We calculated the density, volume per atom and formation energy of 7 crystals of space group R-3m with MACE-MPA-0 in MACE 0.3.16 and list the results below.

| crystal | density (g/cm³) | volume per atom (Å³) | formation energy (eV/atom) |
|---|---|---|---|
| GeB4 | 4.02 | 9.57 | 0.287 |
| InSn | 7.08 | 27.37 | 0.020 |
| Zn4CdAu2Ir | 12.48 | 15.97 | -0.116 |
| Al2Ga3Co5 | 7.85 | 11.80 | -0.419 |
| RbKInCuCl6 | 3.21 | 26.66 | -1.429 |
| LiLuO2 | 7.63 | 11.64 | -3.107 |
| ZrTiO4 | 5.39 | 10.43 | -3.170 |

The lowest formation energy, -3.170 eV/atom, belongs to ZrTiO4, and the highest, 0.287 eV/atom, to GeB4. The formation energy and the volume per atom show no clear relation in this table.